### Results on Debye temperature, estimated Vickers hardness and elastic constant C33 for crystals of space group P-4m2

So far, 7 crystals of space group P-4m2 have been calculated with PET-OMAD-S in UPET 0.3.1, and their Debye temperature, estimated Vickers hardness and elastic constant C33 are listed in the table.

```
crystal,elastic Debye temperature (K),estimated Vickers hardness (GPa),C33 (GPa)
Si5Ge3,437.98,7,124.66
Ga4SbP2N,341.69,6,118.99
GaAlAs2,333.38,6,97.81
InAlSb2,228.85,4,66.95
AlIn3Sb4,205.54,3,62.66
Ga3AlAs4,320.63,6,97.15
Al3InSb4,252.72,4,70.49
```

- Among these crystals, Si5Ge3 has the highest Debye temperature (437.98 K) and AlIn3Sb4 the lowest (205.54 K).
- The order by Debye temperature is the same as the order by elastic constant C33, for every crystal in the table.
- On average, the Debye temperature comes to 229.04 K for the 3 crystals that contain indium, against 358.42 K for the rest.